This table collects calculated mean nearest-neighbour distance and density for 9 crystals that contain nitrogen, obtained with PET-MAD-S 1.6+D3(BJ) as implemented in UPET 0.3.1. Unlike the other columns, the mean atomic mass follows from the formula alone and was not calculated.

| crystal | mean nearest-neighbour distance (Å) | density (g/cm³) | mean atomic mass (u) |
|---|---|---|---|
| YInN2 (Cm) | 2.340 | 7.177 | 57.9 |
| ZrHfN2Cl2 (R3m) | 2.325 | 5.941 | 61.4 |
| Ca3Sc2N4 (C2/c) | 2.233 | 3.177 | 29.6 |
| TaNO (C2/m) | 1.940 | 8.756 | 70.3 |
| AlGa4N5 (R3m) | 1.923 | 5.630 | 37.6 |
| AlN (wurtzite) | 1.882 | 3.304 | 20.5 |
| ScH4NF4 (I4/mcm) | 1.508 | 2.313 | 13.9 |
| AlB5N6 (P-62m) | 1.482 | 2.389 | 13.8 |
| H4CN2O (P2_12_12) | 1.072 | 1.512 | 7.5 |

- In general, a larger mean nearest-neighbour distance goes with a higher mean atomic mass in this table, though not in every case.
- For YInN2 and TaNO, the tendency is reversed. Although YInN2 has the larger mean nearest-neighbour distance (2.340 Å against 1.940 Å), its mean atomic mass of 57.9 u is lower than that of TaNO, 70.3 u.
- Although the mean nearest-neighbour distance of TaNO (1.940 Å) is close to that of AlGa4N5 (1.923 Å), their mean atomic mass differs clearly, at 70.3 u and 37.6 u.
- The mean nearest-neighbour distance ranges from 1.072 Å for H4CN2O to 2.340 Å for YInN2.